## Band gap and electron affinity for a set of single layers that contain chlorine

We report here the band gap and electron affinity of 6 single layers that contain chlorine. Each value comes from a rev-vdW-DF2 calculation run in CP2K.

| crystal | band gap (eV) | electron affinity (eV) |
|---|---|---|
| ZnCl2 | 4.43 | 3.57 |
| ZnCdCl4 | 3.97 | 4.09 |
| NbS2Cl2 | 1.61 | 4.24 |
| HfTiN2Cl2 | 1.17 | 5.43 |
| Mg3Br4Cl2 | 4.93 | 3.24 |
| MgCl2 | 5.86 | 2.96 |

The band gap ranges from 1.17 eV for HfTiN2Cl2 to 5.86 eV for MgCl2. Without exception, the order of the crystals by band gap runs opposite to their order by electron affinity.